For 7 crystals of space group Immm I calculated the degree of spin polarisation near the Fermi level and density of states near the Fermi level with LDA (VWN), using FLEUR. The results are in the table. Structure relaxation was done earlier, with PBEsol. The mean atomic mass column comes straight from the formula, not from the calculations.

| crystal | degree of spin polarisation (%) | DOS within 0.2 eV of the Fermi level (states/eV per atom) | mean atomic mass (u) |
|---|---|---|---|
| EuZnSn | 68 | 0.97 | 112 |
| EuZnGe | 86 | 1.28 | 97 |
| EuZnSi | 85 | 1.31 | 82 |
| CrGa4 | 35 | 0.35 | 66 |
| Co4Ni | 70 | 1.12 | 59 |
| Co2Ni5 | 74 | 1.29 | 59 |
| Fe2MoB4 | 58 | 0.57 | 36 |

As a rule in this table, a higher degree of spin polarisation near the Fermi level goes together with a higher density of states near the Fermi level. An exception is EuZnGe: its degree of spin polarisation near the Fermi level is higher than that of EuZnSi (86 % against 85 %), yet its density of states near the Fermi level is lower (1.28 states/eV per atom against 1.31 states/eV per atom). EuZnGe has the highest degree of spin polarisation near the Fermi level in the table, 86 %, and CrGa4 has the lowest degree of spin polarisation near the Fermi level, 35 %.